### A table of minimum direct gaps for crystals of three elements

We calculated the minimum direct gaps of 12 crystals of three elements with mBJ in VASP 6.6.1, and the results are listed below. For the geometry, we relied on structures that had already been relaxed with PBEsol. The mean atomic mass is fixed by the formula, so it is not a calculated result like the rest.

```
crystal   structure  minimum direct gap (eV)  mean atomic mass (u)
MgBe2H6        C222                      7.4                     5
NaSbO3          R-3                      5.0                    39
Hf3SiO8        P2/m                      4.7                    58
CaTiO3          R-3                      4.7                    27
MgZn2S3        P3m1                      3.9                    42
CdSnO3          R-3                      3.2                    56
Hf3Ge3N8         Pm                      2.8                    62
TaSbO5         Pmmm                      2.3                    55
GaInN2         R-3m                      2.1                    53
Y3GeF5        P-62m                      1.5                    48
AlIn3As4      P-43m                      1.1                    84
AlIn3As4         Cm                      1.1                    84
```

The mean minimum direct gap is 1.4 eV among the 3 crystals that contain indium, compared with 3.9 eV among the rest. If you sort the crystals by mean atomic mass, the minimum direct gap generally falls as you go, if not at every single step. Not all crystals follow this pattern. The mean atomic mass is higher for Hf3SiO8 (58 u) than for Y3GeF5 (48 u), whereas the minimum direct gap of Hf3SiO8 (4.7 eV) is larger than that of Y3GeF5 (1.5 eV).